**Computed outward shift of the neighbours and defect formation energy of point defects in crystals that contain gallium**

r2SCAN calculations with VASP were performed for 9 point defects in crystals that contain gallium, and the resulting outward shift of the neighbours and defect formation energy are given in the table.

| crystal | crystal structure | defect | mean outward shift of neighbours (Å) | defect formation energy (eV) |
|---|---|---|---|---|
| Ga2InSb2As | P3m1 | As-on-Sb antisite (next to 4 Ga), cell of 24 atoms | -0.120 | -0.226 |
| Ga3InSb4 | P-4m2 | Ga-on-In antisite, cell of 32 atoms | -0.127 | -0.029 |
| Ga2InAu2 | P6_3/mmc | Ga-on-In antisite, cell of 30 atoms | -0.100 | 0.260 |
| GaCuTe2 | I-42d | Cu vacancy, cell of 31 atoms | -0.109 | 0.408 |
| Al3Ga5As8 | P3m1 | As-on-Ga antisite (site 2 of 5), cell of 48 atoms | 0.144 | 2.309 |
| Nb3Ga2 | P4/mbm | Nb vacancy (4-fold site), cell of 29 atoms | -0.113 | 2.977 |
| Al3Ga2Sb4P | R3m | Sb vacancy (next to 1 Al and 3 Ga), cell of 29 atoms | -0.493 | 3.370 |
| Al3GaSb3As | R3m | As vacancy, cell of 31 atoms | -0.165 | 3.945 |
| AlGa2As3 | Cmc2_1 | Al vacancy, cell of 23 atoms | -0.079 | 4.109 |

Among the crystals listed, the Al vacancy in AlGa2As3 exhibits the highest defect formation energy, at 4.109 eV, while the As-on-Sb antisite in Ga2InSb2As exhibits the lowest, at -0.226 eV. No clear relation between outward shift of the neighbours and defect formation energy is apparent in this set. A mean defect formation energy of 0.002 eV is found for the 3 crystals that contain indium, and of 2.853 eV for the others.